Using PBE as implemented in VASP, we computed the volume per atom and maximum atomic spin moment of 15 crystals of space group Ibam, and the table shows them side by side.

\begin{tabular}{lrr}
\hline
crystal & volume per atom (Å³) & max. spin moment of an atom (μB) \\
\hline
Ba2Co3P4 & 21.57 & 0.0 \\
Hf2Cr4Si5 & 13.57 & 0.0 \\
Y2CoNi2P5 & 14.84 & 0.0 \\
Nb4Cr2Ga5 & 15.66 & 0.0 \\
Lu2Ni3Ge5 & 16.29 & 0.0 \\
Ba2Ni3As2P2 & 20.14 & 0.0 \\
Y2FeC4 & 12.96 & 0.0 \\
Co2PtAs2 & 14.63 & 0.0 \\
Sc2VC4 & 11.54 & 0.3 \\
TiV4Zn3 & 14.29 & 0.4 \\
Nb4Mn2Si3Ge2 & 15.01 & 2.3 \\
Sc2MnMo2Ge3 & 16.21 & 2.5 \\
Ba2Mn2CuAs4 & 23.51 & 2.8 \\
V4Mn2Si5 & 13.14 & 2.8 \\
K3MnAs2 & 32.51 & 3.6 \\
\hline
\end{tabular}

No clear link between volume per atom and maximum atomic spin moment emerges from these rows.

PBE tends to overestimate volumes slightly, and the densities are correspondingly slightly low.